# Table: formation energy and lattice parameter a for crystals of space group Pm-3

I calculated the formation energy and lattice parameter a of 6 crystals of space group Pm-3 with PBE in CP2K. The results are in the table.

| crystal | formation energy (eV/atom) | a (Å) |
|---|---|---|
| Ta6GeSn | −0.02 | 5.25 |
| Nb6SiPb | −0.07 | 5.25 |
| Nb6AlIn | −0.08 | 5.26 |
| NaScPd6O8 | −1.02 | 5.79 |
| SrCaPt6O8 | −1.03 | 5.91 |
| NaLuPd6O8 | −1.05 | 5.82 |

The 3 crystals that contain oxygen have a mean lattice parameter a of 5.84 Å. For the others the mean is 5.25 Å. Crystals with a larger lattice parameter a mostly have a lower formation energy, though not without exceptions. Compare SrCaPt6O8 with NaLuPd6O8: lattice parameter a 5.91 Å against 5.82 Å, formation energy −1.03 eV/atom against −1.05 eV/atom. The lattice parameter a of SrCaPt6O8 is larger, and still its formation energy is higher.